**Calculated maximum atomic spin moment, density and lattice parameter a of crystals with the cubic perovskite structure**

This table gives calculated values of maximum atomic spin moment, density and lattice parameter a for 10 crystals with the cubic perovskite structure. The calculations were done with PBEsol in VASP.

| crystal | max. spin moment of an atom (μB) | density (g/cm³) | a (Å) |
|---|---|---|---|
| YFeO3 | 2.2 | 6.2 | 3.7233 |
| LaCoO3 | 1.2 | 7.6 | 3.7772 |
| CrPbO3 | 1.9 | 9.1 | 3.8281 |
| PrGaO3 | 1.9 | 7.6 | 3.8334 |
| LaCrO3 | 2.6 | 7.0 | 3.8467 |
| BaMnO3 | 2.7 | 6.7 | 3.8994 |
| MnAgF3 | 4.3 | 5.4 | 4.0714 |
| LiMnF3 | 4.4 | 2.9 | 4.0930 |
| ScFeS3 | 2.1 | 3.8 | 4.4148 |
| CsTiI3 | 1.5 | 5.0 | 5.6957 |

Of the crystals in the table, CsTiI3 has the largest lattice parameter a, at 5.6957 Å, and YFeO3 has the smallest, at 3.7233 Å. In most cases, a crystal whose lattice parameter a is larger has a lower density. Compare PrGaO3 with YFeO3. Although PrGaO3 has the larger lattice parameter a of the two (3.8334 Å and 3.7233 Å), its density of 7.6 g/cm³ is higher than the 6.2 g/cm³ of YFeO3.